The table lists the elastic constant C12 and elastic constant C11 of 6 crystals with the antifluorite structure, calculated with PET-OMat-S+D3(BJ) in UPET.

```
crystal  C12 (GPa)  C11 (GPa)
Cu2S           116        153
K2Se            15         30
Na2S            23         57
K2S             14         34
Ag2S            97         95
Li2S            24         92
```

A higher elastic constant C12 mostly goes with a higher elastic constant C11. The trend does not hold for K2Se compared with K2S. With an elastic constant C12 of 15 GPa against 14 GPa, K2Se still has the lower elastic constant C11, 30 GPa against 34 GPa. The highest elastic constant C11 belongs to Cu2S and the lowest elastic constant C11 to K2Se.